The following table contains the Young's modulus, bulk modulus and transverse speed of sound of 13 crystals that contain scandium. All values are calculated, using PET-OMat-S+D3(BJ) in UPET.

```
crystal,structure,Young's modulus (GPa),bulk modulus (GPa),transverse speed of sound (km/s)
CaYScTe2Se2,P2/m,67.8,42,2.38
ScGaInN3,P2_1,151.2,145,3.23
ScAlInN3,Cm,166.8,151,3.65
LaSc5GaN7,Cm,239.9,172,4.26
Y6ScGaN8,C2/m,255.8,166,4.19
YScAlInN4,P2/m,273.8,187,4.28
ScInN2,Pmmn,274.4,181,4.11
Sc2AlIn3N6,P2/m,275.9,184,4.11
Y2Sc2InN5,R3m,284.1,179,4.42
Sc6Ga2InN9,P-31m,284.5,203,4.55
Sc7InN8,P2/m,351.0,201,5.43
ScAl2Ga2N5,P1,370.9,221,5.28
Sc3Al2N5,Immm,387.4,225,6.12
```

On the whole, the bulk modulus is higher where the Young's modulus is higher, though the tendency is not strict. The tendency does not hold for Y2Sc2InN5 and YScAlInN4. Although the Young's modulus of Y2Sc2InN5 is higher (284.1 GPa, compared with 273.8 GPa), its bulk modulus of 179 GPa is lower than the 187 GPa of YScAlInN4.